**Computed density of states near the Fermi level, mean nearest-neighbour distance and work function of single layers**

For 12 single layers, the density of states near the Fermi level, mean nearest-neighbour distance and work function were calculated with r2SCAN+D3(BJ) using GPAW, and the results are collected in the table.

```
crystal  DOS within 0.2 eV of the Fermi level (states/eV per atom)  mean nearest-neighbour distance (Å)  work function (eV)
IrO2                                                          0.82                                2.005                 6.6
As2TeC2                                                       0.24                                2.076                 4.8
VS2                                                           0.77                                2.344                 5.6
ReWS4                                                         0.51                                2.383                 4.4
VSe2                                                          0.82                                2.475                 5.1
TaMoSe4                                                       0.51                                2.552                 5.6
HfWSe4                                                        0.48                                2.575                 5.8
CuTe                                                          0.33                                2.585                 4.7
Ti2PTe2                                                       0.40                                2.592                 5.0
WMoTe4                                                        0.13                                2.733                 4.6
GaSb                                                          0.38                                2.751                 4.4
HfTe2                                                         0.18                                2.883                 4.8
```

The mean nearest-neighbour distance and the density of states near the Fermi level mostly ran in opposite directions: crystals with a larger mean nearest-neighbour distance generally showed a lower density of states near the Fermi level. TaMoSe4 did not follow this tendency. Its mean nearest-neighbour distance was larger than that of As2TeC2 (2.552 Å against 2.076 Å), yet its density of states near the Fermi level was higher, at 0.51 states/eV per atom against 0.24 states/eV per atom. A mean density of states near the Fermi level of 0.26 states/eV per atom was found for the 5 crystals that contain tellurium, and one of 0.61 states/eV per atom for all others.